Properties of crystals of space group P3m1: band gap and effective electron mass

The table below gives the band gap and effective electron mass of 8 crystals of space group P3m1, all calculated with r2SCAN+D3(BJ) in VASP. All structures used here had first been relaxed with PBEsol.

| crystal | band gap (eV) | electron mass (mₑ) |
|---|---|---|
| Sn5PbC6 | 0.6 | 0.06 |
| Al5GaSb2As4 | 0.6 | 0.11 |
| MgZnCd2S4 | 2.2 | 0.20 |
| CdPbTe2 | 0.9 | 0.32 |
| Al3AsP2 | 1.7 | 0.32 |
| Al2CS | 2.0 | 0.39 |
| Ge5PbC6 | 1.2 | 0.40 |
| Si5PbC6 | 0.5 | 0.41 |

The values give no sign of a systematic link between the effective electron mass and the band gap. The effective electron mass is largest for Si5PbC6 and smallest for Sn5PbC6, the two values being 0.41 mₑ and 0.06 mₑ.